## Calculated cohesive energies of crystals of two elements

For 8 crystals of two elements I ran PBEsol calculations in VASP. The table shows the resulting cohesive energies. Before these calculations, the geometries had already been relaxed with r2SCAN+D3(BJ). The mean atomic mass isn't a calculated result. It follows directly from the formula.

```
crystal,cohesive energy (eV/atom),mean atomic mass (u)
SiO2 (CdI2 type),6.500,20.0
CO2 (rutile),6.322,14.7
GeO2 (CdI2 type),5.242,34.9
CS2 (rutile),4.613,25.4
SiS2 (P4_2/nmc),4.500,30.7
SO2 (Aea2),4.418,21.4
SiSe2 (CdI2 type),4.026,62.0
InSe (R3m),3.350,96.9
```

Of all the entries, SiO2 comes out with the highest cohesive energy (6.500 eV/atom), while the lowest cohesive energy belongs to InSe (3.350 eV/atom). In general, the cohesive energy goes down as the mean atomic mass goes up. Where the mean atomic mass is higher, the cohesive energy tends to be lower. One case that doesn't fit is GeO2 compared with SO2. The mean atomic mass of GeO2 is 34.9 u and that of SO2 is 21.4 u, but the cohesive energy of GeO2 (5.242 eV/atom) is higher than the 4.418 eV/atom of SO2. The mean cohesive energy is 5.620 eV/atom among the 4 crystals that contain oxygen, against 4.122 eV/atom among those that don't.